Computed minimum direct gap and surface energy for a set of films with (11-20) faces that contain phosphorus

Listed below are the minimum direct gap and surface energy of 10 films with (11-20) faces that contain phosphorus, as calculated using r2SCAN and the GPAW code.

| crystal | crystal structure | film | minimum direct gap (eV) | surface energy (J/m²) |
|---|---|---|---|---|
| Cd2PI(11-20) | P3m1 | 6.5 Å | 1.8 | 0.295 |
| Mg2PCl(11-20) | P-6m2 | 11.2 Å | 2.1 | 0.339 |
| AlTlAsP(11-20) | P3m1 | 6.2 Å | 1.1 | 0.527 |
| AlInAsP(11-20) | P3m1 | 4.1 Å | 2.5 | 0.597 |
| BaCd2P2(11-20) | P-3m1 | 8.9 Å | 1.1 | 0.665 |
| AlIn2P2N(11-20) | P3m1 | 7.7 Å | 1.2 | 0.730 |
| Ga2AsP(11-20) | R3m | 8.0 Å | 2.0 | 0.778 |
| Al2InP3(11-20) | P3m1 | 8.0 Å | 1.9 | 0.859 |
| CaCd2P2(11-20) | P-3m1 | 6.5 Å | 0.8 | 0.886 |
| AlP(11-20) | wurtzite | 7.7 Å | 2.3 | 0.931 |

No clear relation between the surface energy and the minimum direct gap is apparent in these data. Of all entries, AlP(11-20) shows the highest surface energy, 0.931 J/m², and Cd2PI(11-20) the lowest, 0.295 J/m².